The table lists maximum atomic spin moment, maximum shift of a host atom, outward shift of the neighbours and defect formation energy for 9 point defects in crystals that contain antimony, calculated with r2SCAN in VASP.

\begin{tabular}{lrrrrrr}
\hline
crystal & crystal structure & defect & max. spin moment of an atom (μB) & max. shift of a host atom (Å) & mean outward shift of neighbours (Å) & defect formation energy (eV) \\
\hline
Al3SbP2 & Cc & Sb vacancy, cell of 35 atoms & 0.124 & 0.8 & -0.227 & 3.688 \\
Al3SbAs2 & I-4m2 & As vacancy, cell of 29 atoms & 0.042 & 0.4 & -0.223 & 4.538 \\
AlGa5Sb6 & P3m1 & Ga vacancy (site 1 of 5), cell of 35 atoms & 0.123 & 0.3 & -0.255 & 2.368 \\
RuSb2 & Pnnm & Ru-on-Sb antisite, cell of 24 atoms & 0.912 & 0.2 & -0.135 & 4.357 \\
Ba2BiSbCl2O4 & Amm2 & Bi-on-Ba antisite (site 2 of 2), cell of 30 atoms & 0.316 & 0.1 & -0.018 & 6.283 \\
MnPtSb & half-Heusler & Pt-on-Sb antisite, cell of 24 atoms & 4.135 & 0.1 & 0.047 & 1.691 \\
MnNiSb & half-Heusler & Sb vacancy, cell of 23 atoms & 4.021 & 0.1 & 0.063 & 4.095 \\
TaRuSb & half-Heusler & Ru-on-Sb antisite, cell of 24 atoms & 0.580 & 0.1 & -0.061 & 4.082 \\
NbFeSb & half-Heusler & Nb vacancy, cell of 23 atoms & 1.940 & 0.0 & -0.020 & 2.801 \\
\hline
\end{tabular}

- The maximum atomic spin moment and the outward shift of the neighbours tend to rise together: a larger maximum atomic spin moment mostly comes with a larger outward shift of the neighbours.
- The trend fails for the Ru-on-Sb antisite in RuSb2 against the Bi-on-Ba antisite in Ba2BiSbCl2O4. Maximum atomic spin moment: 0.912 μB and 0.316 μB. Outward shift of the neighbours: -0.135 Å and -0.018 Å. So the Ru-on-Sb antisite in RuSb2 has the larger maximum atomic spin moment, yet its outward shift of the neighbours is smaller.
- The Pt-on-Sb antisite in MnPtSb has the largest maximum atomic spin moment in the table, 4.135 μB, and the As vacancy in Al3SbAs2 the smallest, 0.042 μB.
- Mean maximum atomic spin moment: 0.096 μB for the 3 crystals that contain aluminium, 1.984 μB for the rest.

All defects are neutral, and their energies are for atoms exchanged with the pure elements.